### Calculated band gap, electron affinity and ionisation energy of films that contain antimony

Here are the band gap, electron affinity and ionisation energy I calculated for 18 films that contain antimony, using r2SCAN as implemented in GPAW. The crystal structures themselves had been relaxed beforehand with PBEsol.

```
crystal	crystal structure	film	band gap (eV)	electron affinity (eV)	ionisation energy (eV)
AlGaSbP(11-20)	P3m1	4.1 Å	1.84	3.845	5.685
AlGa2SbAs2(11-20)	P3m1	4.1 Å	1.82	3.643	5.467
GaInSbP(11-20)	P3m1	6.3 Å	0.89	4.398	5.289
In2SbAs(11-20)	R3m	4.5 Å	1.56	3.587	5.143
In2SbP(11-20)	R3m	6.6 Å	0.50	4.535	5.038
Ga3SbAs2(11-20)	P3m1	8.2 Å	1.09	3.946	5.037
GaSb(11-20)	wurtzite	8.6 Å	1.17	3.846	5.013
Al2GaSb3(11-20)	–	9 Å, Sb at the surface	0.90	4.095	4.994
CoSbS(100)	Pmn2_1	3.6 Å	0.33	4.614	4.941
Al7Sb2As5(110)	–	14 Å, Sb at the surface	0.52	4.424	4.941
AlIn2SbAs2(010)	Imm2	8.7 Å	0.96	3.951	4.910
Ga5SbAs4(010)	Imm2	10.2 Å	0.61	4.216	4.831
Al2Ga4Sb3As3(11-20)	–	8 Å, Sb at the surface	0.74	4.007	4.744
Ga2BiSb(110)	–	9 Å, Sb at the surface	0.47	4.134	4.606
Al4Ga2Bi3Sb3(11-20)	–	9 Å, Bi at the surface	0.72	3.796	4.516
Na3Li2Zn5Sb5(100)	–	11 Å, Li at the surface	0.36	3.932	4.294
CaAgSb(010)	Pnma	6.8 Å	0.67	3.602	4.275
Ga5Sb2P3(110)	–	10 Å, Sb at the surface	0.15	4.103	4.251
```

Of all the crystals in the table, AlGaSbP(11-20) has the highest ionisation energy, at 5.685 eV, while Ga5Sb2P3(110) has the lowest, at 4.251 eV. The ionisation energy follows the band gap fairly well, in the sense that crystals whose band gap is larger mostly have a higher ionisation energy too. AlIn2SbAs2(010) and In2SbP(11-20) go against the trend. With a band gap of 0.96 eV, AlIn2SbAs2(010) lies above In2SbP(11-20) at 0.50 eV, while its ionisation energy is lower, at 4.910 eV against 5.038 eV.